The densities of states near the Fermi level of 11 crystals of three elements were calculated with Elk 10.4.9 at the WC level and are collected in the table. The crystal structures had been relaxed beforehand with PBE. The mean atomic mass column is derived from the formula and is not a result of the runs.

```
crystal          structure  mean atomic mass (u)  DOS within 0.2 eV of the Fermi level (states/eV per atom)
TaWC2               P4/mmm                    97                                                      0.409
In2SbP                R-3m                    96                                                      0.494
Pd3IrSi4              P4mm                    78                                                      0.208
WMoN2                P-3m1                    77                                                      0.448
NiRuGe2             P4/mmm                    76                                                      0.563
BaTaO3    cubic perovskite                    73                                                      0.242
HfTi2Si2            I4/mmm                    66                                                      0.686
TaCrC2              P4/mmm                    64                                                      0.563
TiMoSi2              P-6m2                    50                                                      0.469
ZrTiSi2               Pmmm                    49                                                      0.522
TiNbSi4               F222                    42                                                      0.263
```

The density of states near the Fermi level and the mean atomic mass do not appear to be related here in any clear way. The highest density of states near the Fermi level belongs to HfTi2Si2 (0.686 states/eV per atom), the lowest density of states near the Fermi level to Pd3IrSi4 (0.208 states/eV per atom).